This section reports the outward shift of the neighbours, defect formation energy and maximum shift of a host atom of 8 selenium vacancies. The values were computed at the SevenNet-0 level using SevenNet 0.13.0.

```json
[
  {"crystal": "ZnHgSeS", "crystal structure": "R3m", "defect": "Se vacancy, cell of 27 atoms", "mean outward shift of neighbours (Å)": -0.4, "defect formation energy (eV)": 2.0, "max. shift of a host atom (Å)": 2.40},
  {"crystal": "CaSeO4", "crystal structure": "I4_1/a", "defect": "Se vacancy, cell of 23 atoms", "mean outward shift of neighbours (Å)": -0.4, "defect formation energy (eV)": 5.6, "max. shift of a host atom (Å)": 1.29},
  {"crystal": "ZnCd5Te3Se3", "crystal structure": "Cm", "defect": "Se vacancy (site 2 of 3), cell of 35 atoms", "mean outward shift of neighbours (Å)": -0.2, "defect formation energy (eV)": 2.5, "max. shift of a host atom (Å)": 0.96},
  {"crystal": "Zn3Hg2Se5", "crystal structure": "R3m", "defect": "Se vacancy (site 2 of 5), cell of 29 atoms", "mean outward shift of neighbours (Å)": -0.4, "defect formation energy (eV)": 1.2, "max. shift of a host atom (Å)": 0.75},
  {"crystal": "InSbSe3", "crystal structure": "–", "defect": "Se vacancy (next to 3 Sb), sheet, cell of 34 atoms", "mean outward shift of neighbours (Å)": 0.0, "defect formation energy (eV)": 0.4, "max. shift of a host atom (Å)": 0.31},
  {"crystal": "SrMgSe2", "crystal structure": "R-3m", "defect": "Se vacancy, −1.5% biaxial strain in the (0001) plane, cell of 27 atoms", "mean outward shift of neighbours (Å)": 0.2, "defect formation energy (eV)": 2.3, "max. shift of a host atom (Å)": 0.28},
  {"crystal": "GaSe", "crystal structure": "–", "defect": "Se vacancy, sheet, cell of 35 atoms", "mean outward shift of neighbours (Å)": -0.2, "defect formation energy (eV)": 2.0, "max. shift of a host atom (Å)": 0.21},
  {"crystal": "PtSeS", "crystal structure": "–", "defect": "Se vacancy, sheet, cell of 35 atoms", "mean outward shift of neighbours (Å)": 0.1, "defect formation energy (eV)": 0.3, "max. shift of a host atom (Å)": 0.16}
]
```

In general, the outward shift of the neighbours falls as the maximum shift of a host atom rises, though not in every case. The Se vacancy in InSbSe3 and the Se vacancy in GaSe run against this tendency. The Se vacancy in InSbSe3 has the larger maximum shift of a host atom (0.31 Å against 0.21 Å), yet its outward shift of the neighbours is larger (0.0 Å against -0.2 Å). Among the 3 entries that contain zinc, the mean outward shift of the neighbours is -0.3 Å. Among the other entries, it is -0.1 Å.

Each defect is neutral. The atoms added or removed are exchanged with the pure elements, and the energies refer to this.